Crystals that contain phosphorus: bulk modulus, density and elastic constant C13

This file holds bulk modulus, density and elastic constant C13 for 13 crystals that contain phosphorus. The values come from PET-OMat-S calculations run in UPET.

| crystal | structure | bulk modulus (GPa) | density (g/cm³) | C13 (GPa) |
|---|---|---|---|---|
| MnCrP2 | P-3m1 | 152.76 | 5.63 | 145 |
| Fe2Ni2AsP | R-3m | 171.70 | 7.40 | 126 |
| Ti2AlNi2P | R3m | 139.69 | 5.11 | 85 |
| Ni3Sn2PCl | R3m | 68.78 | 6.76 | 53 |
| AlGa6P4N3 | R3m | 92.95 | 4.33 | 48 |
| LaTaP2Cl2 | R-3m | 62.71 | 5.40 | 48 |
| Cr2BiPO6 | R3 | 96.05 | 5.70 | 42 |
| Al3Sb2P | I-4m2 | 56.65 | 3.67 | 41 |
| Al2BiP | P3m1 | 52.08 | 4.59 | 31 |
| InHgPSe | R3m | 48.07 | 6.23 | 31 |
| In5As4P | R3m | 49.78 | 5.18 | 26 |
| CaLiP | P-62m | 49.38 | 2.22 | 26 |
| Ga4InSb3P2 | R3m | 50.63 | 4.98 | 24 |

As a rule of thumb, a higher bulk modulus comes with a higher elastic constant C13 in this table. Some crystals do not follow it. Compare Ga4InSb3P2 and InHgPSe. Ga4InSb3P2 has the higher bulk modulus, 50.63 GPa against 48.07 GPa. But its elastic constant C13 is lower, 24 GPa against 31 GPa.

The highest bulk modulus belongs to Fe2Ni2AsP (171.70 GPa). The lowest bulk modulus belongs to InHgPSe (48.07 GPa). Of the crystals listed, 3 contain nickel. On average their bulk modulus is 126.72 GPa. The other crystals average 71.11 GPa.